Minimum direct gaps for a set of crystals that contain oxygen

This table holds calculated minimum direct gaps for 8 crystals that contain oxygen. The calculations used r2SCAN+D3(BJ) and were run in the unnamed code. Structures were taken from an earlier relaxation with r2SCAN. Unlike the other columns, the mean atomic mass follows directly from the formula.

| crystal | mean atomic mass (u) | minimum direct gap (eV) |
|---|---|---|
| ZrO2 (C2/m) | 41 | 5.2 |
| Sc2NbSbO8 (Cm) | 36 | 4.2 |
| Zr4HfO10 (Immm) | 47 | 4.0 |
| Al2Ga2GeO8 (C2/m) | 30 | 3.8 |
| SrBiIO2 (Cmcm) | 91 | 3.8 |
| Rb3NbO8 (I-42m) | 40 | 3.5 |
| Ga2O3 (C2/m) | 37 | 3.1 |
| ZrGeO4 (Pmn2_1) | 38 | 2.7 |

The minimum direct gap ranges from 2.7 eV for ZrGeO4 to 5.2 eV for ZrO2. We find no clear trend of the mean atomic mass with the minimum direct gap in this set.